The table below gives the work function and net spin moment per atom of 11 films with (11-20) faces, calculated with r2SCAN in VASP. The structures used here had already been relaxed with another method, PBE.

<table>
<tr><th>crystal</th><th>crystal structure</th><th>film</th><th>work function (eV)</th><th>net moment per atom (μB)</th></tr>
<tr><td>Co2Ir(11-20)</td><td>CdI2 type</td><td>5.3 Å</td><td>4.67</td><td>1.55</td></tr>
<tr><td>Co2Pd(11-20)</td><td>CdI2 type</td><td>6.6 Å</td><td>4.47</td><td>1.41</td></tr>
<tr><td>FeNi(11-20)</td><td>R-3m</td><td>7.6 Å</td><td>4.18</td><td>1.85</td></tr>
<tr><td>PrHg2(11-20)</td><td>P6/mmm</td><td>5.1 Å</td><td>3.59</td><td>1.30</td></tr>
<tr><td>LiCrSeS(11-20)</td><td>R3m</td><td>3.6 Å</td><td>5.04</td><td>0.75</td></tr>
<tr><td>CrAgS2(11-20)</td><td>R3m</td><td>3.5 Å</td><td>5.13</td><td>0.75</td></tr>
<tr><td>CrSb(11-20)</td><td>NiAs type</td><td>4.0 Å</td><td>5.42</td><td>1.50</td></tr>
<tr><td>FePd(11-20)</td><td>R-3m</td><td>5.4 Å</td><td>4.28</td><td>1.72</td></tr>
<tr><td>Ti5Se2S3(11-20)</td><td>–</td><td>8 Å, Se at the surface</td><td>3.89</td><td>0.37</td></tr>
<tr><td>CoNiPd(11-20)</td><td>P3m1</td><td>6.6 Å</td><td>4.44</td><td>1.05</td></tr>
<tr><td>NaRuO2(11-20)</td><td>R-3m</td><td>4.7 Å</td><td>2.81</td><td>0.25</td></tr>
</table>

The work function and the net spin moment per atom of these crystals do not follow each other in any clear way. Averaged over the 3 crystals that contain sulfur, the net spin moment per atom is 0.62 μB, compared with 1.33 μB for the remaining ones. The net spin moment per atom runs from 0.25 μB for NaRuO2(11-20) up to 1.85 μB for FeNi(11-20).